Results for crystals that contain tin: formation energy, mean nearest-neighbour distance and elastic constant C11

This table gives calculated values of the formation energy, mean nearest-neighbour distance and elastic constant C11 for 6 crystals that contain tin. All calculations were carried out with PBE in GPAW.

| crystal | structure | formation energy (eV/atom) | mean nearest-neighbour distance (Å) | C11 (GPa) |
|---|---|---|---|---|
| InAgSn | half-Heusler | 0.1005 | 2.9717 | 43 |
| Rb2SnF6 | P-3m1 | -2.7475 | 2.2267 | 43 |
| Sn2TeS | P4/mmm | -0.2584 | 3.0760 | 82 |
| SnSiO4 | F-43m | -1.9304 | 1.6780 | 120 |
| Si6SnPb | R3m | 0.2164 | 2.4669 | 128 |
| SiSnC2 | P6_3mc | 0.4090 | 1.9631 | 322 |

SiSnC2 has the highest formation energy in the table, at 0.4090 eV/atom, whereas the lowest formation energy belongs to Rb2SnF6, at -2.7475 eV/atom. If the crystals are compared in pairs, the one with the higher elastic constant C11 usually also has the higher formation energy. Compare SnSiO4 with InAgSn: SnSiO4 has the higher elastic constant C11 (120 GPa against 43 GPa) but the lower formation energy (-1.9304 eV/atom against 0.1005 eV/atom).